Crystals that contain titanium: maximum zone-centre phonon frequency without LO shift and formation energy

We list 15 crystals that contain titanium in the table below. Each row shows the maximum zone-centre phonon frequency without LO shift and formation energy of one crystal. These values were computed with PET-OMAD-S in UPET 0.3.1.

| crystal | max. phonon at Γ, no LO shift (cm⁻¹) | formation energy (eV/atom) |
|---|---|---|
| TiSnAs2Te2 (Imm2) | 242 | -0.3078 |
| Ti2Nb2Si3Ge (Pmm2) | 429 | -0.4798 |
| TiVSi2 (Cmmm) | 397 | -0.4834 |
| ZrTiIr4 (F-43m) | 280 | -0.5219 |
| ZrTi2TaSi4 (Cmmm) | 378 | -0.5305 |
| ZrTiSi2 (Cmmm) | 358 | -0.5948 |
| TiTa2Si6 (C222) | 397 | -0.6139 |
| TiNb2Si6 (C222) | 384 | -0.6605 |
| TiTa2VC4 (C2/m) | 710 | -0.7255 |
| TiTa2NbC4 (R3m) | 696 | -0.7667 |
| HfTi2TaSi4 (Pm) | 447 | -0.7917 |
| Ti2SiC (P2_1/m) | 656 | -0.8012 |
| TiTa2NbN4 (I-4m2) | 626 | -1.3490 |
| TiNb3N4 (Pm-3m) | 495 | -1.3691 |
| Ti4NbN5 (Immm) | 601 | -1.8066 |

The formation energy ranges from -1.8066 eV/atom for Ti4NbN5 to -0.3078 eV/atom for TiSnAs2Te2. As a rule, a higher formation energy goes with a lower maximum zone-centre phonon frequency without LO shift in this table. TiTa2VC4 and TiNb3N4 form an exception. TiTa2VC4 has the higher formation energy of the two, with -0.7255 eV/atom against -1.3691 eV/atom. Its maximum zone-centre phonon frequency without LO shift, however, is higher, with 710 cm⁻¹ against 495 cm⁻¹. 3 crystals in the table contain nitrogen. Their mean formation energy is -1.5082 eV/atom. The mean for the other crystals is -0.6065 eV/atom. Calculations of this kind do not show whether these crystals can be made. Some of them exist only on paper.